Density of states near the Fermi level and mean nearest-neighbour distance of crystals that contain rhenium

For 18 crystals that contain rhenium, rev-vdW-DF2 calculations in VASP yield the density of states near the Fermi level and mean nearest-neighbour distance shown in the table.

```
crystal            DOS within 0.2 eV of the Fermi level (states/eV per atom)  mean nearest-neighbour distance (Å)
PtReS4 (P2/m)                                                          0.549                                 2.39
NbReTe2S2 (P-6m2)                                                      1.023                                 2.61
ReMoSe4 (R3m)                                                          0.623                                 2.54
ReWO6 (Amm2)                                                           0.327                                 1.82
ReTe2 (P6_3/mmc)                                                       0.902                                 2.70
MgReAs2 (R3m)                                                          0.877                                 2.44
ReWTeSe3 (P3m1)                                                        0.536                                 2.57
ReSeS (P6_3mc)                                                         0.760                                 2.45
ReSnS4 (P3m1)                                                          0.432                                 2.49
ReWMoS6 (Cm)                                                           0.484                                 2.40
ReSnSe4 (P-6m2)                                                        0.569                                 2.65
NbReTe2Se2 (P2/m)                                                      0.433                                 2.63
PdReS4 (P2/m)                                                          0.592                                 2.38
ReSeS (R3m)                                                            0.760                                 2.45
PtReSe4 (P3m1)                                                         0.549                                 2.53
ReTeS (P-3m1)                                                          0.727                                 2.51
ReMoTeSe3 (P3m1)                                                       0.575                                 2.57
PdReTe2Se2 (Pm)                                                        0.549                                 2.56
```

ReTe2 tops the table in mean nearest-neighbour distance with 2.70 Å. ReWO6 sits at the bottom with 1.82 Å. The mean nearest-neighbour distance gives no useful indication of the density of states near the Fermi level here.